Values: band gaps of 9 crystals that contain sodium, obtained from PBEsol calculations run in FLEUR. The crystal structures were relaxed beforehand with r2SCAN. Unlike the other columns, the mean atomic mass is fixed by the formula.

\begin{tabular}{lrrr}
\hline
crystal & structure & mean atomic mass (u) & band gap (eV) \\
\hline
NaSc2AgTe3Se & P4/mmm & 85.3 & 0.000 \\
Ba6Na2PN & P-3m1 & 91.5 & 0.000 \\
NaSnBi2 & P4/mmm & 139.9 & 0.000 \\
NaSc2AgTe4 & P4/mmm & 91.4 & 0.000 \\
NaAuO2 & C2/m & 63.0 & 1.184 \\
KNaNiF6 & F-43m & 26.1 & 1.616 \\
NaLiY2S4 & Cm & 42.0 & 1.645 \\
Na2TaNbO6 & Fm-3m & 41.6 & 1.921 \\
NaH & rock salt & 12.0 & 3.603 \\
\hline
\end{tabular}

Where the band gap is larger, the mean atomic mass tends to be lower. NaLiY2S4 goes against this: its band gap is larger than that of KNaNiF6 (1.645 eV against 1.616 eV), yet its mean atomic mass is higher (42.0 u against 26.1 u).